**Results for crystals of space group Imma that contain oxygen: net spin moment per atom and volume per atom**

Calculated net spin moment per atom and volume per atom for 7 crystals of space group Imma that contain oxygen are tabulated here. Method: PBEsol, program: Quantum ESPRESSO. Only the mean atomic mass is not computed here. It is derived from the formula.

```
crystal   net moment per atom (μB)  mean atomic mass (u)  volume per atom (Å³)
InCuSnO4                     0.001                  51.6                12.662
MnCdGeO4                     0.000                  43.4                11.924
SrRuO3                       0.356                  47.3                11.923
LiMnRhO4                     0.429                  32.7                10.143
LiVCuO4                      0.143                  26.5                10.060
MnFeNiO4                     0.143                  33.4                 9.851
Al2CuO4                      0.143                  25.9                 9.449
```

- Of all entries, InCuSnO4 has the largest volume per atom at 12.662 Å³, while Al2CuO4 has the smallest at 9.449 Å³.
- Crystals with a higher mean atomic mass mostly have a larger volume per atom.
- Not every pair follows this. For SrRuO3 the mean atomic mass is 47.3 u, for MnCdGeO4 it is 43.4 u, yet the volume per atom of SrRuO3, at 11.923 Å³, is smaller than the 11.924 Å³ of MnCdGeO4.